Crystals that contain indium: computed mean nearest-neighbour distance, formation energy and density

We calculated the mean nearest-neighbour distance, formation energy and density of 13 crystals that contain indium. The method was MACE-MPA-0+D3(BJ), and the program was MACE 0.3.16. The results are in the table.

| crystal | structure | mean nearest-neighbour distance (Å) | formation energy (eV/atom) | density (g/cm³) |
|---|---|---|---|---|
| Sr2NbInO6 | Fm-3m | 2.1898 | -2.7654 | 5.7 |
| ScInO3 | R32 | 2.1063 | -2.7620 | 5.6 |
| Lu2InSbO6 | R3 | 2.1717 | -2.7040 | 8.3 |
| Ti2InAgO6 | I-42m | 2.0427 | -2.2617 | 6.1 |
| Sc4InN5 | R-3m | 2.2477 | -1.6551 | 5.3 |
| Al2GaInN4 | P-42m | 1.9432 | -0.8950 | 5.2 |
| GaInSeS | P6_3mc | 2.5194 | -0.5639 | 4.7 |
| GaInSe2 | P3m1 | 2.5732 | -0.5312 | 5.2 |
| Al2GaIn9Se12 | P31m | 2.6092 | -0.5273 | 5.0 |
| In5AsP4 | Imm2 | 2.5663 | -0.1802 | 4.9 |
| In8P7N | P3m1 | 2.4325 | -0.1227 | 4.9 |
| AlGaInSb3 | Cm | 2.6740 | -0.0741 | 5.2 |
| AlIn3B2As4P2 | C2 | 2.3180 | 0.0391 | 4.9 |

Of all the crystals, AlIn3B2As4P2 reached the highest formation energy: 0.0391 eV/atom. Sr2NbInO6 had the lowest formation energy: -2.7654 eV/atom. Formation energy and density tended to move in opposite directions. A higher formation energy usually came with a lower density. AlGaInSb3 went against this. Its formation energy was higher than that of GaInSeS (-0.0741 eV/atom against -0.5639 eV/atom). Yet its density was higher: 5.2 g/cm³ against 4.7 g/cm³.